Elastic constant C11, mean nearest-neighbour distance and elastic constant C44 of crystals of three elements

What this table holds is the elastic constant C11, mean nearest-neighbour distance and elastic constant C44 of 14 crystals of three elements. None of it is measured: every value comes from PBE calculations run in the unnamed plane-wave code.

| crystal | C11 (GPa) | mean nearest-neighbour distance (Å) | C44 (GPa) |
|---|---|---|---|
| CrWO6 (P4/mmm) | 517.76 | 1.85 | 67.46 |
| Cr2CN (P4/mmm) | 440.07 | 2.05 | 105.76 |
| Sc4InN5 (R-3m) | 389.43 | 2.26 | 109.08 |
| Y2Sc3N5 (I4/mmm) | 356.48 | 2.25 | 140.17 |
| Si3Ge3N8 (P-6) | 332.10 | 1.78 | 81.38 |
| Ni3HgO4 (Pm-3n) | 275.39 | 2.01 | 56.79 |
| ZrSnTe (P4/nmm) | 138.31 | 3.02 | 52.00 |
| NiCu2Sn (F-43m) | 129.48 | 2.63 | 69.54 |
| GaInP2 (R3m) | 120.72 | 2.43 | 34.44 |
| CdHgS2 (P4/mmm) | 104.69 | 2.76 | 27.03 |
| Al6BiSb5 (P-4m2) | 89.86 | 2.71 | 35.08 |
| In4SbP3 (P3m1) | 84.01 | 2.62 | 21.25 |
| Ga6BiSb5 (P-4m2) | 83.05 | 2.70 | 33.74 |
| Mg3ZnSe4 (P-43m) | 61.88 | 2.54 | 25.44 |

If you run down the column, ZrSnTe has the largest mean nearest-neighbour distance at 3.02 Å, and Si3Ge3N8 has the smallest at 1.78 Å. On the whole, the higher the elastic constant C11, the smaller the mean nearest-neighbour distance, as a rule rather than without fail. Compare ZrSnTe with Mg3ZnSe4. The elastic constant C11 is higher for ZrSnTe (138.31 GPa against 61.88 GPa), but the mean nearest-neighbour distance of ZrSnTe is larger (3.02 Å against 2.54 Å).